The table below lists volume per atom and density for 17 crystals of space group P-4m2, calculated with r2SCAN in the unnamed code. The mean atomic mass is not a calculated result. It follows directly from the formula.

```
crystal,volume per atom (Å³),mean atomic mass (u),density (g/cm³)
InBBi2,29.1,135.90,7.75
In2BiP,31.6,117.40,6.16
Cd2TeSe,32.0,107.85,5.59
In2SbAs,31.8,106.58,5.56
Cd2TeO,23.9,92.10,6.41
BeGeSb2,25.4,81.29,5.31
ZnSb2C,21.8,80.23,6.10
Cd2SeO,21.6,79.95,6.14
Ga4SbAs3,24.2,78.18,5.36
ZnHgO2,14.4,74.49,8.61
NaTlS2,28.0,72.87,4.33
InBAs2,20.3,68.87,5.62
Ga4SbP3,22.2,61.70,4.62
SiGe3,22.0,61.49,4.63
Al2SbP,24.7,51.67,3.48
CdP2C,16.3,46.59,4.75
Ti2CuP3,14.5,42.03,4.81
```

The largest volume per atom in the table belongs to Cd2TeSe (32.0 Å³), the smallest to ZnHgO2 (14.4 Å³). In most cases, the crystal with the larger volume per atom also has the higher mean atomic mass. Compare Al2SbP with Cd2SeO: volume per atom 24.7 Å³ against 21.6 Å³, so Al2SbP has the larger volume per atom. Its mean atomic mass, 51.67 u, is still lower than the 79.95 u of Cd2SeO. A further exception is NaTlS2 against Cd2TeO. NaTlS2 has 28.0 Å³ for volume per atom and Cd2TeO has 23.9 Å³, so NaTlS2 has the larger volume per atom, while the mean atomic mass of NaTlS2 (72.87 u) is lower than that of Cd2TeO (92.10 u). Splitting the table, the 4 crystals that contain indium average 28.2 Å³ in volume per atom, against 22.4 Å³ for all others.